Crystals of three elements: formation energy, density and volume per atom

We calculated formation energy, density and volume per atom for 13 crystals of three elements with r2SCAN, running the unnamed code. The values follow.

| crystal | structure | formation energy (eV/atom) | density (g/cm³) | volume per atom (Å³) |
|---|---|---|---|---|
| NaNbSe3 | R3c | -0.89 | 4.7 | 24.980 |
| Hf2Nb3N5 | R-3m | -1.44 | 10.6 | 11.092 |
| GeSn5Se6 | C2/m | -0.36 | 6.0 | 26.455 |
| K2ICl | P4/mmm | -1.98 | 2.6 | 38.736 |
| Si2SnO6 | C222 | -2.46 | 3.1 | 16.119 |
| CsFeBr4 | P4/mmm | -1.21 | 3.9 | 36.144 |
| SrZn4Cu | Cmmm | -0.20 | 6.5 | 17.698 |
| Lu4SO5 | C2 | -3.49 | 8.9 | 15.163 |
| K4PdPt | R-3m | 0.03 | 3.4 | 37.183 |
| TiInN2 | P4/nmm | -0.78 | 7.1 | 11.188 |
| PtWMo2 | P4/mmm | -0.05 | 15.3 | 15.448 |
| HfNbN2 | Ama2 | -1.56 | 11.2 | 11.126 |
| Co2RuSi6 | Immm | -0.35 | 5.4 | 13.268 |

Of all entries, K2ICl has the largest volume per atom (38.736 Å³) and Hf2Nb3N5 the smallest (11.092 Å³). Density and volume per atom tend to move in opposite directions in this table. GeSn5Se6 and Si2SnO6 go against this tendency. The density of GeSn5Se6 is 6.0 g/cm³ and that of Si2SnO6 is 3.1 g/cm³, but the volume per atom of GeSn5Se6, 26.455 Å³, is larger than that of Si2SnO6, 16.119 Å³. Heavier atoms explain why GeSn5Se6 is denser than Si2SnO6 even with a larger volume per atom. Its mean atomic mass is 95.0 u, against 30.1 u for Si2SnO6. For the 3 crystals that contain nitrogen, the volume per atom averages 11.135 Å³. The remaining crystals average 24.119 Å³.